### Calculated band gaps for crystals that contain tin

For 8 crystals that contain tin I computed the band gaps using vdW-DF-cx as implemented in VASP. The values are collected below. The geometries come from an earlier relaxation with r2SCAN. The mean atomic mass is not a result of the calculations. It follows directly from the formula.

```
crystal,structure,band gap (eV),mean atomic mass (u)
BeSnPb2Te4,P2/m,0.0,131.57
RuSn2,I4/mcm,0.0,112.83
Tl2SnF6,Fm-3m,4.5,71.27
Cs2SnCl6,Fm-3m,2.7,66.36
Ge12SnC3,Pm,0.0,64.14
ZrSnS4,I-4m2,0.9,56.36
Cs2SnF6,Fm-3m,5.8,55.39
InCuSnO4,Imma,0.0,51.58
```

As far as I can tell, the band gap and the mean atomic mass vary independently in this table.